## Point defects in crystals that contain aluminium: calculated distance to the site's neighbours, change in volume per atom and substitution energy

The table below lists the distance to the site's neighbours, change in volume per atom and substitution energy of 7 point defects in crystals that contain aluminium, calculated with PET-OMat-S+D3(BJ) in UPET 0.3.1.

| crystal | crystal structure | defect | mean distance to neighbours (Å) | change in volume (%) | substitution energy (eV) |
|---|---|---|---|---|---|
| AlGaCu2S4 | I-4 | Hg-doped, cell of 32 atoms | 2.5000 | 1.941 | 2.65 |
| AlInP2 | Cm | Sn-doped, cell of 32 atoms | 2.5162 | 1.368 | 1.31 |
| Sr2NbAlO6 | Fm-3m | Ga-doped, cell of 40 atoms | 1.9691 | 1.020 | 3.24 |
| AlGa2InO6 | R3 | Ge-doped, cell of 40 atoms | 1.9392 | 0.679 | 4.20 |
| AlGaIn2Se3S | P3m1 | Fe-doped, cell of 32 atoms | 2.4116 | -0.589 | 1.61 |
| GaAlP2 | P-4m2 | Si-doped, cell of 32 atoms | 2.2769 | -0.858 | 0.59 |
| Al3Tl3TeSe5 | Cm | Ti-doped, cell of 36 atoms | 2.5713 | -0.907 | 0.53 |

Ge-doped AlGa2InO6 has the highest substitution energy in the set, at 4.20 eV, while the lowest substitution energy belongs to Ti-doped Al3Tl3TeSe5, at 0.53 eV. There is a general trend for the substitution energy to fall as the distance to the site's neighbours rises, although it does not hold for every crystal. The rule does not hold for every pair. Although Hg-doped AlGaCu2S4 has the larger distance to the site's neighbours (2.5000 Å, compared with 2.2769 Å for Si-doped GaAlP2), its substitution energy of 2.65 eV is higher than the 0.59 eV of Si-doped GaAlP2. Each defect is neutral, and its energy is for atoms exchanged with the pure elements.